Listed are 11 crystals that contain cobalt with their density of states near the Fermi level and net spin moment per atom, as calculated with optB86b-vdW in VASP 6.6.1. All structures had been relaxed with PBEsol before these calculations.

| crystal | structure | DOS within 0.2 eV of the Fermi level (states/eV per atom) | net moment per atom (μB) |
|---|---|---|---|
| MnCoTeC | Pmn2_1 | 0.56 | 0.55 |
| Fe3Co2Ni | P-3m1 | 1.23 | 2.00 |
| Al2Co3Au3 | Fmmm | 0.86 | 0.31 |
| AlFeCo3Pd3 | P-4m2 | 0.93 | 1.00 |
| LaCoSi | P4/nmm | 0.52 | 0.10 |
| MnCoSeC | Pmn2_1 | 0.48 | 0.48 |
| MnFe3Co2 | P-3m1 | 1.04 | 2.08 |
| Al2Co3Pt3 | Fmmm | 1.11 | 0.59 |
| Fe3Co2Pt | P-3m1 | 1.08 | 2.01 |
| ThCo5 | P6/mmm | 1.59 | 0.98 |
| LaCo2As2 | I4/mmm | 0.55 | 0.33 |

A larger net spin moment per atom generally goes with a higher density of states near the Fermi level in this set. One exception is MnFe3Co2 compared with ThCo5: its net spin moment per atom is larger (2.08 μB against 0.98 μB), but its density of states near the Fermi level is lower (1.04 states/eV per atom against 1.59 states/eV per atom). Of the crystals listed, MnFe3Co2 has the largest net spin moment per atom (2.08 μB) and LaCoSi the smallest net spin moment per atom (0.10 μB).

These results say nothing about whether each crystal can be made, and some of them exist only as calculated structures.